**A comparison of volume per atom and density of states near the Fermi level across crystals of three elements**

Calculations with PBE in GPAW 26.7.0 provide the volume per atom and density of states near the Fermi level of 8 crystals of three elements, which are set out in the table below. Whereas the other quantities were calculated, the mean atomic mass is obtained directly from the formula of each crystal.

```
crystal	volume per atom (Å³)	mean atomic mass (u)	DOS within 0.2 eV of the Fermi level (states/eV per atom)
SiGePb4 (P4/mmm)	30.606	154.9	0.328
Zn2SnPb (Pm)	22.950	114.2	0.399
Ru4WMo3 (P-6m2)	14.787	109.5	0.909
Li2AuBi (F-43m)	19.682	105.0	0.130
Mo6SnAs (Pm-3)	15.972	96.2	0.601
Nb2Co3Mo3 (Amm2)	14.487	81.3	1.287
CoPtSi2 (Pmn2_1)	13.651	77.5	0.221
Al4CoRu (R-3m)	16.021	44.7	0.521
```

Of all the crystals listed, SiGePb4 shows the largest volume per atom (30.606 Å³), while the smallest volume per atom belongs to CoPtSi2 (13.651 Å³). On the whole, crystals with a higher mean atomic mass also tend to have a larger volume per atom, although the tendency is not without exceptions. The comparison between Ru4WMo3 and Al4CoRu does not fit this picture. The mean atomic mass of Ru4WMo3 is 109.5 u, higher than the 44.7 u of Al4CoRu, but the volume per atom of Ru4WMo3 is smaller, at 14.787 Å³ compared with 16.021 Å³. As is usual for PBE, the volumes come out slightly too large, and the densities correspondingly slightly too low.